## Crystals of space group P6_3/mmc that contain sulfur: lattice parameter c, volume per atom and band gap

Using the unnamed code with r2SCAN+D3(BJ)-ATM, the lattice parameter c, volume per atom and band gap were calculated for 6 crystals of space group P6_3/mmc that contain sulfur, and the results are collected in the table below. The mean atomic mass does not come from the calculations, since it is fixed by the chemical formula.

| crystal | c (Å) | volume per atom (Å³) | band gap (eV) | mean atomic mass (u) |
|---|---|---|---|---|
| WS2 | 12.54 | 18.21 | 1.173 | 82.7 |
| TaS2 | 12.40 | 19.77 | 0.000 | 81.7 |
| InS | 16.39 | 26.65 | 1.275 | 73.4 |
| MoS2 | 12.49 | 18.15 | 1.057 | 53.4 |
| GaS | 15.64 | 21.72 | 1.938 | 50.9 |
| AlCuS2 | 13.64 | 18.27 | 1.713 | 38.7 |

The largest lattice parameter c is found for InS and the smallest for TaS2, with values of 16.39 Å and 12.40 Å. On the whole, the band gap tends to be larger where the lattice parameter c is larger. InS departs from this tendency: its lattice parameter c is larger than that of GaS (16.39 Å against 15.64 Å), yet its band gap is smaller (1.275 eV against 1.938 eV). Although the lattice parameter c of TaS2 (12.40 Å) is almost equal to that of MoS2 (12.49 Å), the band gap differs clearly: 0.000 eV against 1.057 eV.